Density of states near the Fermi level, degree of spin polarisation near the Fermi level and maximum atomic spin moment of crystals that contain nickel

For 10 crystals that contain nickel, the table gives the density of states near the Fermi level, degree of spin polarisation near the Fermi level and maximum atomic spin moment that PBE calculations in SIESTA 5.4.2 yield. We use crystal structures that PBEsol relaxed beforehand.

| crystal | structure | DOS within 0.2 eV of the Fermi level (states/eV per atom) | degree of spin polarisation (%) | max. spin moment of an atom (μB) |
|---|---|---|---|---|
| Co3Ni3Cu2 | P-4m2 | 1.285 | 75 | 1.70 |
| FeNiSbBr | P3m1 | 1.271 | 61 | 2.38 |
| MnCoNi5Ir | Pmmm | 1.231 | 27 | 3.18 |
| MnFeCo3Ni3 | P4mm | 1.118 | 8 | 2.65 |
| Fe2CoNi2 | I4/mmm | 0.980 | 57 | 2.58 |
| Mn2Ni5Pt | Pmmm | 0.977 | 11 | 3.17 |
| FeNi3 | I4/mmm | 0.966 | 68 | 2.74 |
| Fe3CoNiPd | P4mm | 0.944 | 68 | 2.82 |
| Fe2CoNiB2 | Fmm2 | 0.900 | 36 | 1.84 |
| FeNi3B4 | Amm2 | 0.392 | 14 | 0.86 |

In this table, the maximum atomic spin moment and the degree of spin polarisation near the Fermi level show no clear relation. Crystals that contain manganese, 3 in this table, reach a mean maximum atomic spin moment of 3.00 μB, while the others average 2.13 μB.